The density and degree of spin polarisation near the Fermi level below are computed values. We got them with rVV10 in the unnamed code, for 11 crystals of space group C2/m. Everything is calculated except the mean atomic mass. That one you read off the formula.

| crystal | mean atomic mass (u) | density (g/cm³) | degree of spin polarisation (%) |
|---|---|---|---|
| CrPS3 | 35.83 | 3.072 | 17 |
| CoPS3 | 37.22 | 3.422 | 94 |
| HfVS4 | 59.61 | 4.853 | 93 |
| MnPSe3 | 64.56 | 4.473 | 31 |
| VPt2S6 | 70.38 | 5.862 | 92 |
| Pt2MoS6 | 75.39 | 6.128 | 69 |
| VPtSe2S2 | 78.01 | 6.346 | 67 |
| CdFeBr4 | 81.31 | 4.915 | 100 |
| Zr2MoSe6 | 83.58 | 5.725 | 25 |
| MoSn2Se6 | 89.69 | 5.863 | 30 |
| VCr2Te4Se2 | 91.48 | 6.123 | 51 |

Sort by the degree of spin polarisation near the Fermi level and look at the mean atomic mass. It jumps around. No clear relation.